Calculated density, volume per atom and formation energy for crystals of space group Cm that contain carbon

We run PBEsol calculations in VASP 6.6.1 on 12 crystals of space group Cm that contain carbon and collect their density, volume per atom and formation energy in the table below. The mean atomic mass in the table doesn't come from the calculations. We get it straight from the formula.

```
crystal,density (g/cm³),mean atomic mass (u),volume per atom (Å³),formation energy (eV/atom)
Ta2W3MoC6,14.10,90.12,10.62,-0.228
TaNb2W3C5,12.89,88.94,11.45,-0.315
Ta4Nb2C3,12.78,105.07,13.65,-0.600
TaNbC2,11.26,74.47,10.99,-0.660
TaMo3CN,11.08,82.47,12.36,-0.357
Hf2Nb3CN4,10.63,70.37,11.00,-1.406
ZrNb3C2,7.58,65.66,14.39,-0.557
TiNb2MoC2,7.48,58.94,13.09,-0.523
Ti4Nb4C5,6.35,47.93,12.54,-0.725
Si4GeSn2PbC4,5.54,56.47,16.93,0.405
Si4PbC5,5.44,37.96,11.58,0.153
Si5GePbC5,5.13,40.03,12.95,0.377
```

The density runs from 5.13 g/cm³ for Si5GePbC5 up to 14.10 g/cm³ for Ta2W3MoC6. The table shows a clear tendency. Crystals whose density is higher mostly have a mean atomic mass that is higher too. One exception shows up with Ta2W3MoC6 and Ta4Nb2C3: Ta2W3MoC6 has the higher density (14.10 g/cm³ against 12.78 g/cm³), and still its mean atomic mass is lower, 90.12 u against 105.07 u. Ta4Nb2C3 has the heavier atoms, yet it is the less dense of the two. The reason is that its atoms take up more room, 13.65 Å³ per atom against 10.62 Å³ for Ta2W3MoC6. Density is mean atomic mass over volume per atom, so the extra volume outweighs the extra mass.